## Crystals of space group P-4m2 and their calculated effective hole mass and band gap

For 7 crystals of space group P-4m2, I calculated the effective hole mass and band gap with WC, using FLEUR. The values are collected below. The geometries used here come from an earlier relaxation with PBE. The mean atomic mass requires no calculation beyond the formula itself.

| crystal | hole mass (mₑ) | band gap (eV) | mean atomic mass (u) |
|---|---|---|---|
| MgZnO2 | 0.79 | 1.80 | 30.4 |
| MgZnTe2 | 0.27 | 1.36 | 86.2 |
| Zn2SeS | 0.27 | 1.33 | 60.4 |
| Al2PN | 0.48 | 1.29 | 24.7 |
| Ti2Pt2SiGe | 0.69 | 0.85 | 97.8 |
| Ti2PdPtSiGe | 0.79 | 0.82 | 83.0 |
| Si11Ge | 0.21 | 0.45 | 31.8 |

The band gap does not follow the effective hole mass in any recognisable pattern here.